For 6 crystals of space group I4/mmm, the table gives the density, elastic constant C11 and elastic constant C44, all calculated in SIESTA 5.4.2 at the LDA level.

| crystal | density (g/cm³) | C11 (GPa) | C44 (GPa) |
|---|---|---|---|
| TaAl3 | 7.18 | 275.9 | 115.8 |
| TiH2 | 4.06 | 234.9 | 20.4 |
| Ba4Bi2O | 6.69 | 83.9 | 16.0 |
| Ga | 6.67 | 71.0 | 5.4 |
| Li3BrCl2 | 2.83 | 70.0 | 24.1 |
| Sn | 7.52 | 67.2 | 13.8 |

The highest density in the table belongs to Sn, at 7.52 g/cm³, and the lowest density belongs to Li3BrCl2, at 2.83 g/cm³. The density doesn't follow the elastic constant C44 in any obvious pattern across this table.